Calculated density of states near the Fermi level and formation energy for 8 crystals that contain niobium (PBE, Quantum ESPRESSO 7.5). Mean atomic masses were taken from the formulae and are not outputs of the runs.

| crystal | structure | DOS within 0.2 eV of the Fermi level (states/eV per atom) | mean atomic mass (u) | formation energy (eV/atom) |
|---|---|---|---|---|
| TaNb2CN2 | Cm | 0.5 | 67.80 | -0.8746 |
| NbWMoSi6 | Imm2 | 0.3 | 60.13 | -0.4325 |
| HfNbSi2 | Pmmn | 0.4 | 81.89 | -0.4195 |
| TaNbP2 | Pmc2_1 | 0.4 | 83.95 | -0.2529 |
| Nb2Mo3 | C2/m | 0.6 | 94.73 | -0.0879 |
| NbW2Mo3 | Amm2 | 0.5 | 124.74 | -0.0450 |
| Ti7Nb2 | P-6m2 | 1.3 | 57.88 | 0.0386 |
| NbV | Cmmm | 1.6 | 71.92 | 0.0743 |

Where the formation energy is higher, the density of states near the Fermi level tends to be higher as well. Against the trend, HfNbSi2 has a density of states near the Fermi level of 0.4 states/eV per atom, lower than the 0.5 states/eV per atom of TaNb2CN2, even though its formation energy of -0.4195 eV/atom is higher than the -0.8746 eV/atom of TaNb2CN2. The highest density of states near the Fermi level in the table is that of NbV (1.6 states/eV per atom), the lowest that of NbWMoSi6 (0.3 states/eV per atom).